### Minimum direct gap, mean nearest-neighbour distance and electron affinity in films that contain zinc

The table lists minimum direct gap, mean nearest-neighbour distance and electron affinity for 6 films that contain zinc. All values were calculated with PBEsol in VASP.

| crystal | crystal structure | film | minimum direct gap (eV) | mean nearest-neighbour distance (Å) | electron affinity (eV) |
|---|---|---|---|---|---|
| ZnWO4(001) | P2/c | 9.9 Å | 3.071 | 1.8453 | 4.94 |
| MgZnO2(110) | P4/mmm | 10.6 Å | 2.659 | 2.1113 | 3.30 |
| ZnCdTe2(110) | I-42d | 4.5 Å | 2.153 | 2.6118 | 3.25 |
| Zn5Te2Se3(100) | Imm2 | 8.2 Å | 1.842 | 2.4392 | 3.64 |
| Zn3Cd2F10(001) | – | 8 Å, Cd at the surface | 2.836 | 2.0134 | 3.74 |
| ZnSiBiAs(11-20) | R3m | 4.2 Å | 0.730 | 2.3932 | 4.22 |

The electron affinity ranges from 3.25 eV for ZnCdTe2(110) to 4.94 eV for ZnWO4(001). Mean nearest-neighbour distance and electron affinity tend to move in opposite directions. A larger mean nearest-neighbour distance usually comes with a smaller electron affinity. Zn5Te2Se3(100) and MgZnO2(110) go against this. Zn5Te2Se3(100) has the larger mean nearest-neighbour distance (2.4392 Å against 2.1113 Å), yet its electron affinity is larger: 3.64 eV against 3.30 eV.